# Calculated density and volume per atom of crystals of space group P6/mmm

This table lists the density and volume per atom of 9 crystals of space group P6/mmm, which I calculated with LDA in CP2K 2026.2.

```
crystal  density (g/cm³)  volume per atom (Å³)
KMg9Co2            2.262                 22.99
KIn9Co2            7.399                 22.26
Cd                 8.866                 21.05
KAl9Co2            3.298                 16.78
FeSn               8.641                 16.77
KGa9Co2            6.575                 16.51
Ti                 4.988                 15.94
Zn                 7.753                 14.00
ScCo3B2            6.974                  9.66
```

Across this table, the density shows no clear dependence on the volume per atom. To get the density in g/cm³, I divide the mean atomic mass in u by the volume per atom in Å³ and multiply by 1.6605. The volume per atom goes up and down along KAl9Co2 16.78 Å³, KGa9Co2 16.51 Å³, KIn9Co2 22.26 Å³, although only one element changes, down a group. With volume per atom values of 16.78 Å³ and 16.51 Å³, KAl9Co2 and KGa9Co2 are almost alike in this respect. Their density values, 3.298 g/cm³ and 6.575 g/cm³, are not. Averaged over the 4 crystals that contain potassium, the volume per atom is 19.64 Å³. For the rest it is 15.48 Å³.